## Crystals that contain molybdenum compared by Fermi velocities

Calculations with WC, run in Elk 10.4.9, provide the Fermi velocities of the 12 crystals that contain molybdenum in the table below. r2SCAN provides the relaxed crystal structures that these calculations start from. The mean atomic mass in the table follows from the formula rather than from the calculations.

| crystal | structure | mean Fermi velocity (×10⁵ m/s) | mean atomic mass (u) |
|---|---|---|---|
| MoB2 | P6/mmm | 6.393 | 39 |
| WMo3 | R-3m | 7.496 | 118 |
| NbMo | Cmmm | 7.507 | 94 |
| MoB | Cmcm | 5.798 | 53 |
| Pt3Mo | I4/mmm | 4.255 | 170 |
| AlMoN2 | P-3m1 | 6.166 | 38 |
| Ti2NiMo | P4/mmm | 2.919 | 63 |
| TiMoSi2 | Pmm2 | 5.118 | 50 |
| CuIrMo2 | Pmm2 | 3.904 | 112 |
| VMo | CsCl type | 6.608 | 73 |
| NbMoN2 | P-3m1 | 5.938 | 54 |
| Ti2AlMo | P4/mmm | 3.510 | 55 |

Of all entries, NbMo has the highest Fermi velocity, at 7.507 ×10⁵ m/s, and Ti2NiMo the lowest Fermi velocity, at 2.919 ×10⁵ m/s. Knowing the mean atomic mass of a crystal in this table tells us little about its Fermi velocity. On average, the Fermi velocity is 3.849 ×10⁵ m/s for the 3 crystals that contain titanium and 6.007 ×10⁵ m/s for the rest. NbMoN2 and Ti2AlMo have nearly the same mean atomic mass (54 u and 55 u) but clearly different Fermi velocities (5.938 ×10⁵ m/s and 3.510 ×10⁵ m/s).